We report the band gap and mean nearest-neighbour distance of 13 crystals that contain indium. The values were obtained from BLYP+D3(BJ) calculations in SIESTA. Calculations such as these cannot show whether every crystal in the set can be made. Some are known only on paper.

```
crystal	structure	band gap (eV)	mean nearest-neighbour distance (Å)
GaInCu2O4	P-6m2	0.3	1.931
In2O3	R-3	0.8	2.152
AlIn3AsP3	Aem2	0.9	2.462
Al2In6SbAsP6	Cm	0.5	2.475
AlIn3SbP3	Aem2	0.3	2.490
AlInSbAs	Pmm2	0.3	2.587
Al2In2BiSbAs2	Pmm2	0.0	2.604
In3As2P	Cmc2_1	0.0	2.607
AlInBiAs	Pmm2	0.0	2.620
In2SeS	R3m	0.3	2.637
In6SbAs4P	Cm	0.0	2.644
In3SbAs2	Cmc2_1	0.0	2.696
In2TeSe	P-6m2	0.0	2.776
```

The mean nearest-neighbour distance is largest for In2TeSe and smallest for GaInCu2O4. On the whole, the mean nearest-neighbour distance and the band gap move in opposite directions, with a larger mean nearest-neighbour distance mostly matching a smaller band gap. The tendency does not hold for In2SeS and Al2In2BiSbAs2. Although In2SeS has a larger mean nearest-neighbour distance, 2.637 Å compared with 2.604 Å, its band gap of 0.3 eV is larger than the 0.0 eV of Al2In2BiSbAs2. The comparison of Al2In6SbAsP6 with GaInCu2O4 also departs from the tendency. The mean nearest-neighbour distance is 2.475 Å for Al2In6SbAsP6 and 1.931 Å for GaInCu2O4, so it is larger for Al2In6SbAsP6. The band gap of Al2In6SbAsP6, 0.5 eV, is nonetheless larger than the 0.3 eV obtained for GaInCu2O4. A similar mean nearest-neighbour distance does not guarantee a similar band gap. AlIn3AsP3 and AlIn3SbP3 have a mean nearest-neighbour distance of 2.462 Å and 2.490 Å but a band gap of 0.9 eV and 0.3 eV.